# Density and effective hole mass of crystals that contain strontium: calculated values

We consider 10 crystals that contain strontium. For each of them, density and effective hole mass were calculated with r2SCAN, using VASP 6.6.1.

| crystal | structure | density (g/cm³) | hole mass (mₑ) |
|---|---|---|---|
| Sr3As2O8 | R-3m | 4.93 | 2.22 |
| SrTi2PbO6 | P4/mmm | 6.67 | 0.51 |
| SrTaNO2 | P4mm | 7.71 | 0.51 |
| SrPb3S4 | Pm-3m | 6.47 | 0.16 |
| SrCa2Sb2 | P-3m1 | 3.72 | 0.50 |
| SrMgO2 | P4/mmm | 4.27 | 1.07 |
| SrTiBi2O6 | R32 | 6.59 | 0.57 |
| Na2SrSiS4 | I-42m | 2.57 | 1.25 |
| Sr2Ca2As2O | Cmm2 | 3.97 | 0.41 |
| Sr2Ca2As2O | I4/mmm | 3.87 | 0.48 |

Does the density follow the effective hole mass? For these crystals, no clear pattern emerges. Of all the crystals, SrTaNO2 has the highest density, with 7.71 g/cm³. At the other end stands Na2SrSiS4, with 2.57 g/cm³.